Calculations with rev-vdW-DF2 in VASP give the gap between filled and empty levels, maximum shift of a host atom and defect formation energy of the 7 point defects in crystals that contain sulfur collected in the table.

| crystal | crystal structure | defect | gap between filled and empty levels (eV) | max. shift of a host atom (Å) | defect formation energy (eV) |
|---|---|---|---|---|---|
| Hf2Se3S | P3m1 | Se-on-S antisite, cell of 24 atoms | 0.268 | 0.03 | 0.574 |
| Mo2TeSeS2 | P3m1 | S vacancy (site 2 of 2), cell of 23 atoms | 0.000 | 0.05 | 3.597 |
| WMoTe3S | P3m1 | Mo vacancy, cell of 23 atoms | 0.000 | 0.10 | 2.844 |
| GaIn3Se2S2 | R3m | In-on-Ga antisite, +2.4% biaxial strain in the (0001) plane, cell of 32 atoms | 0.138 | 0.15 | -0.112 |
| Mo4Se7S | P3m1 | Se-on-Mo antisite (site 1 of 4), cell of 36 atoms | 0.000 | 0.21 | 4.938 |
| MoSnS4 | P-6m2 | Sn interstitial, cell of 25 atoms | 0.000 | 0.67 | 0.614 |
| Mo4Se5S3 | P3m1 | S interstitial, cell of 37 atoms | 0.038 | 1.55 | 1.222 |

The highest defect formation energy in the table belongs to the Se-on-Mo antisite in Mo4Se7S, at 4.938 eV, and the lowest to the In-on-Ga antisite in GaIn3Se2S2, at -0.112 eV. There is a tendency for gap between filled and empty levels and defect formation energy to run in opposite directions: a larger gap between filled and empty levels generally comes with a lower defect formation energy. The tendency has exceptions. One is the Se-on-S antisite in Hf2Se3S, which has a larger gap between filled and empty levels than the In-on-Ga antisite in GaIn3Se2S2 (0.268 eV against 0.138 eV) but a defect formation energy of 0.574 eV, higher than the -0.112 eV of the In-on-Ga antisite in GaIn3Se2S2.

The defects are neutral, and their energies refer to atoms exchanged with the pure elements.